Calculated minimum optical phonon frequency, effective hole mass and electronic permittivity of crystals that contain nitrogen

For 7 crystals that contain nitrogen, the minimum optical phonon frequency, effective hole mass and electronic permittivity were calculated with r2SCAN+D3(BJ) in the unnamed plane-wave code and are given in the table.

| crystal | structure | min. optical phonon at Γ (cm⁻¹) | hole mass (mₑ) | electronic relative permittivity |
|---|---|---|---|---|
| InAlN2 | P3m1 | 150.29 | 0.50 | 5.576 |
| Sr2SiGeN4 | I-4 | 135.75 | 1.31 | 4.984 |
| YScGaN3 | P3m1 | 95.13 | 0.68 | 8.470 |
| Ca2SiGeN4 | I-4 | 154.50 | 1.05 | 4.916 |
| Ba2SiGeN4 | I-4 | 110.96 | 1.03 | 5.660 |
| Al2GaInN4 | P-42m | 160.12 | 0.53 | 5.175 |
| AlN | wurtzite | 249.60 | 0.68 | 4.186 |

The highest electronic permittivity in the table belongs to YScGaN3 (8.470), the lowest to AlN (4.186). Where the minimum optical phonon frequency is higher, the electronic permittivity is mostly lower. InAlN2 goes against this: its minimum optical phonon frequency is higher than that of Sr2SiGeN4 (150.29 cm⁻¹ against 135.75 cm⁻¹), yet its electronic permittivity is higher (5.576 against 4.984).